Computed surface energy and mean nearest-neighbour distance of films with (0001) faces

This table holds calculated surface energy and mean nearest-neighbour distance for 7 films with (0001) faces. The calculations used EAM and were run in LAMMPS 22 Jul 2025.

| crystal | crystal structure | film | surface energy (J/m²) | mean nearest-neighbour distance (Å) |
|---|---|---|---|---|
| Co(0001) | P6_3/mmc | 10.1 Å | 2.307 | 2.47 |
| Fe3Ni2(0001) | R-3m | 4.1 Å | 1.966 | 2.36 |
| Ni(0001) | hcp | 10.0 Å | 1.748 | 2.48 |
| Cu(0001) | hcp | 4.2 Å | 1.221 | 2.51 |
| Ag3Au(0001) | P6_3/mmc | 9.6 Å | 0.938 | 2.82 |
| Al(0001) | hcp | 9.4 Å | 0.839 | 2.82 |
| Mg(0001) | R-3m | 5.2 Å | 0.351 | 3.12 |

Where the mean nearest-neighbour distance is larger, the surface energy is mostly lower. The tendency does not hold for Co(0001) and Fe3Ni2(0001). With 2.47 Å against 2.36 Å, Co(0001) has the larger mean nearest-neighbour distance, but its surface energy, 2.307 J/m², is higher than that of Fe3Ni2(0001), 1.966 J/m². The highest surface energy in the table belongs to Co(0001) (2.307 J/m²), the lowest to Mg(0001) (0.351 J/m²).